For 13 crystals that contain sulfur, the table reports density, band gap and mean nearest-neighbour distance as obtained from calculations with r2SCAN+rVV10. These calculations were carried out in the unnamed plane-wave code. The mean atomic mass requires no calculation beyond the formula of each crystal.

```
crystal         structure  density (g/cm³)  band gap (eV)  mean nearest-neighbour distance (Å)  mean atomic mass (u)
PH20C20S12O4F6        P-1             1.94           0.00                                1.327                    14
Li12Mn4SO11          Amm2             2.89           0.39                                1.893                    18
Li12Ga4SO11          Amm2             3.19           2.22                                1.898                    20
GaS                P6_3mc             3.92           1.87                                2.328                    51
Ti2MnSe2S4           P3m1             4.06           0.00                                2.421                    49
NbS2                 Cmcm             4.39           0.00                                2.475                    52
Sb4Te2SeS3             Pm             5.42           0.58                                2.668                    92
In4Sb2Te8S           C2/m             6.24           0.00                                2.860                   117
TaWMoS6                Cm             6.55           0.00                                2.411                    73
Sn3Pb3TeSe2S3          Cm             6.83           0.33                                2.860                   113
Hg5TeSe3S            Imm2             7.91           0.00                                2.653                   140
W3Te4S2                P1             8.78           0.98                                2.545                   125
Pt2SeSO2               Pm            10.09           0.59                                2.232                    89
```

Where the mean nearest-neighbour distance is larger, the mean atomic mass is usually higher as well. One exception concerns Ti2MnSe2S4 and Pt2SeSO2. Of the two, Ti2MnSe2S4 has the larger mean nearest-neighbour distance, at 2.421 Å compared with 2.232 Å. Its mean atomic mass of 49 u is nevertheless lower than the 89 u found for Pt2SeSO2.